**Volume per atom, Grüneisen parameter, c-axis thermal expansion coefficient at 300 K and Debye temperature of crystals that contain hydrogen**

Below are volume per atom, Grüneisen parameter, c-axis thermal expansion coefficient at 300 K and Debye temperature of 13 crystals that contain hydrogen. All values were calculated in VASP with PBEsol.

| crystal | volume per atom (Å³) | Grüneisen parameter at 300 K | c-axis thermal expansion coefficient at 300 K (×10⁻⁶/K) | elastic Debye temperature (K) |
|---|---|---|---|---|
| MgH2 (rutile) | 10.00 | 0.363 | 7.4 | 726.6 |
| CaGeBH (P3m1) | 13.04 | 1.130 | 14.1 | 576.6 |
| BaGaSiH (P3m1) | 19.89 | 1.179 | 19.1 | 354.7 |
| BaAlSiH (P3m1) | 20.50 | 1.135 | 20.8 | 389.4 |
| CaGaSnH (P3m1) | 19.57 | 1.307 | 21.6 | 318.2 |
| SrGaSnH (P3m1) | 21.28 | 1.220 | 22.2 | 296.4 |
| SrGaGeH (P3m1) | 18.58 | 1.227 | 22.6 | 355.3 |
| SrGaSiH (P3m1) | 18.08 | 1.177 | 22.9 | 406.1 |
| CaGaSiH (P3m1) | 16.49 | 1.222 | 24.9 | 464.8 |
| CaAlSiH (P3m1) | 16.78 | 1.153 | 28.7 | 532.7 |
| BaScGeH (P-6m2) | 21.86 | 1.336 | 32.3 | 287.4 |
| Ag2H (CdI2 type) | 12.03 | 3.394 | 35.8 | 218.0 |
| KHF2 (I4/mcm) | 13.32 | 1.878 | 62.1 | 346.7 |

At 3.394, the Grüneisen parameter of Ag2H is the largest Grüneisen parameter in the table. At 0.363, that of MgH2 is the smallest Grüneisen parameter. Crystals with a higher Debye temperature mostly have a smaller Grüneisen parameter. SrGaGeH is an exception: its Debye temperature is higher than that of SrGaSnH (355.3 K against 296.4 K), yet its Grüneisen parameter is larger (1.227 against 1.220). CaGaSiH and BaGaSiH also depart from the tendency: the Debye temperature of CaGaSiH is higher (464.8 K against 354.7 K), but its Grüneisen parameter is larger (1.222 against 1.179). Moving one element down its group does not shift the Grüneisen parameter in one direction: SrGaSiH 1.177, SrGaGeH 1.227, SrGaSnH 1.220.

Whether all of these crystals can be made does not follow from the calculations. Some are known only on paper.